### The calculated volume per atom and density of a set of crystals of space group Pmm2 that contain antimony

The table below lists the volume per atom and density of 7 crystals of space group Pmm2 that contain antimony, all calculated with PBE in VASP.

| crystal | volume per atom (Å³) | density (g/cm³) |
|---|---|---|
| Al3GaSb4 | 30.20 | 4.4 |
| Al3InSb4 | 31.65 | 4.5 |
| KNd2Sb3 | 37.86 | 5.1 |
| In2SbAs | 28.21 | 6.3 |
| In5Sb3As2 | 27.12 | 6.7 |
| InSb | 29.39 | 6.7 |
| In3Sb | 27.98 | 6.9 |

A higher density tends to go with a smaller volume per atom in this table. The comparison of KNd2Sb3 with Al3GaSb4 goes against the trend. With 5.1 g/cm³ to 4.4 g/cm³, KNd2Sb3 has the higher density, but with 37.86 Å³ to 30.20 Å³, its volume per atom is the larger of the two. The mean atomic mass explains why KNd2Sb3 beats Al3GaSb4 on density despite its larger volume per atom. At 115 u against 80 u, the heavier atoms more than make up for the room they occupy. Of all the crystals here, In3Sb has the highest density, at 6.9 g/cm³, and Al3GaSb4 the lowest density, at 4.4 g/cm³.